Volume per atom and formation energy of crystals of space group I-4

For 13 crystals of space group I-4, the volume per atom and formation energy given here were computed with MACE-MPA-0, using MACE.

```
crystal     volume per atom (Å³)  formation energy (eV/atom)
Ca2MgGe2Pb                 28.39                     −0.2869
CdAgAuSiS4                 22.66                     −0.3809
MgAg2SiSe4                 25.87                     −0.5316
MgAg2SiS4                  22.19                     −0.6570
SnO2                       24.51                     −1.4758
MgAg2SiO4                  13.62                     −1.8844
SiCO4                      10.80                     −1.9813
ZrGeSn2O8                  11.29                     −2.1437
NaLiB2O4                    8.20                     −2.3759
HfSiGeSnO8                 10.29                     −2.4720
BaSrZrSnO6                 14.53                     −2.8819
Zr2HfSnO8                  11.71                     −3.0874
ZrHfTi2O8                  11.05                     −3.3870
```

No crystal here exceeds Ca2MgGe2Pb in volume per atom, and none falls below NaLiB2O4, whose value of 8.20 Å³ compares with 28.39 Å³ for Ca2MgGe2Pb. Sorting the table by formation energy shows the volume per atom changing in the same direction in most cases, if not in all. Among the crystals that break the pattern are SiCO4 and BaSrZrSnO6, where a higher formation energy for SiCO4 (−1.9813 eV/atom against −2.8819 eV/atom) goes with a smaller volume per atom (10.80 Å³ against 14.53 Å³). In the sequence MgAg2SiO4 13.62 Å³, MgAg2SiS4 22.19 Å³, MgAg2SiSe4 25.87 Å³, only one element changes, descending its group, and the volume per atom goes up each time. Averaged over the 9 crystals that contain oxygen, the volume per atom is 12.89 Å³, against 24.78 Å³ for the rest.